Crystals that contain germanium: reflectance at 589 nm and onset of strong absorption

We calculate the reflectance at 589 nm and onset of strong absorption of 12 crystals that contain germanium. We use mBJ and run the calculations in VASP. The table below shows the results. We take the structures as relaxed with HSE06. Not every crystal here is known to be makeable. These calculations do not settle that, and some crystals exist only on paper.

| crystal | structure | reflectance at 589 nm (%) | onset of absorption above 10 per μm (eV) |
|---|---|---|---|
| MgBeGe2P4 | I-4 | 28 | 2.82 |
| MgBe3Ge4P8 | C2 | 28 | 3.07 |
| BeGeP2 | I-42d | 27 | 3.29 |
| Mg3BeGe4P8 | C2 | 27 | 2.80 |
| MgGeP2 | I-42d | 26 | 2.92 |
| TiGeO3 | cubic perovskite | 24 | 3.61 |
| ZrGeO3 | cubic perovskite | 22 | 3.23 |
| HfGeO3 | cubic perovskite | 21 | 3.30 |
| GeSnO3 | cubic perovskite | 18 | 3.87 |
| GeSiO3 | cubic perovskite | 17 | 4.14 |
| Sc2Ge2O7 | C2/m | 8 | 6.26 |
| GeCO4 | I-4 | 5 | 8.24 |

The reflectance at 589 nm and the onset of strong absorption tend to move in opposite directions. A higher reflectance at 589 nm usually goes with a lower onset of strong absorption. An exception is MgBe3Ge4P8 against Mg3BeGe4P8: MgBe3Ge4P8 has the higher reflectance at 589 nm of the two (28 % against 27 %), yet its onset of strong absorption of 3.07 eV is higher than that of Mg3BeGe4P8 (2.80 eV). Follow one element down its group: TiGeO3 24 %, ZrGeO3 22 %, HfGeO3 21 %. The reflectance at 589 nm falls at each step. The mean reflectance at 589 nm is 16 % for the 7 crystals that contain oxygen and 27 % for all others.